Table of formation energy and volume per atom for crystals of three elements

I ran PBE calculations in VASP for 9 crystals of three elements, and the table gives their formation energy and volume per atom. I did not calculate the mean atomic mass. It comes directly from the chemical formula.

\begin{tabular}{lrrr}
\hline
crystal & formation energy (eV/atom) & volume per atom (Å³) & mean atomic mass (u) \\
\hline
ZnGa2O4 (R3m) & -1.673 & 11.1 & 38.40 \\
ZrNb2N3 (C2/m) & -1.262 & 11.2 & 53.18 \\
Y2CoNi5 (R3m) & -0.347 & 14.4 & 66.28 \\
Cr2Mo3B (P4\_132) & 0.140 & 13.2 & 67.11 \\
YMnGa3 (P4/mmm) & -0.402 & 18.0 & 70.60 \\
ScTaS2 (P-6m2) & -0.957 & 20.1 & 72.51 \\
ErIn2Ni9 (P4/mbm) & -0.219 & 13.5 & 77.09 \\
La2Mn9Ru5 (I-42m) & 0.214 & 16.2 & 79.85 \\
MnPtAs (half-Heusler) & -0.288 & 18.1 & 108.31 \\
\hline
\end{tabular}

Crystals with a higher mean atomic mass mostly have a higher formation energy as well. Against this trend, ScTaS2 has a formation energy of −0.957 eV/atom, which is lower than the −0.347 eV/atom of Y2CoNi5, although its mean atomic mass of 72.51 u is higher than the 66.28 u of Y2CoNi5.